The net spin moment per atom, density of states near the Fermi level and work function of films that contain cobalt

What follows is a table of 13 films that contain cobalt, each given with its net spin moment per atom, density of states near the Fermi level and work function. None of these figures was measured: they come from calculations with PBEsol, carried out in Quantum ESPRESSO 7.5.

```
crystal,crystal structure,film,net moment per atom (μB),DOS within 0.2 eV of the Fermi level (states/eV per atom),work function (eV)
CaCoNiAs2(100),I-4m2,6.0 Å,0.0,0.68,4.03
FeCo(110),CsCl type,8.0 Å,2.3,0.68,5.03
Ti4AlCoN2(11-20),P-6m2,4.4 Å,0.1,0.70,3.71
LaCoCuGe2(100),I-4m2,8.3 Å,0.1,0.73,3.72
Ta5Al6Co9(0001),–,"10 Å, Al at the surface",0.1,0.79,4.28
CoCu(10-10),NiAs type,4.3 Å,0.9,0.89,4.87
CoCuSn2(11-20),P-3m1,4.0 Å,0.2,0.90,4.48
CoRu3Mo3(11-20),R3m,6.7 Å,0.1,1.16,4.26
Co2Ru3(111),–,"11 Å, Co at the surface",0.7,1.16,4.88
FeCoNi3(100),–,"7 Å, Co at the surface",1.3,1.38,4.72
CoPt(110),P4/mmm,9.4 Å,1.2,1.40,5.22
Co2Rh2Ru(110),I4/mmm,5.6 Å,0.8,1.49,4.99
CoRh(001),C2/m,4.3 Å,1.5,1.59,4.91
```

Read row by row, the table suggests that the work function mostly follows the net spin moment per atom upward. One departure from the rule concerns FeCoNi3(100) and Co2Rh2Ru(110). Although FeCoNi3(100) has the larger net spin moment per atom (1.3 μB, compared with 0.8 μB), its work function of 4.72 eV is smaller than the 4.99 eV of Co2Rh2Ru(110).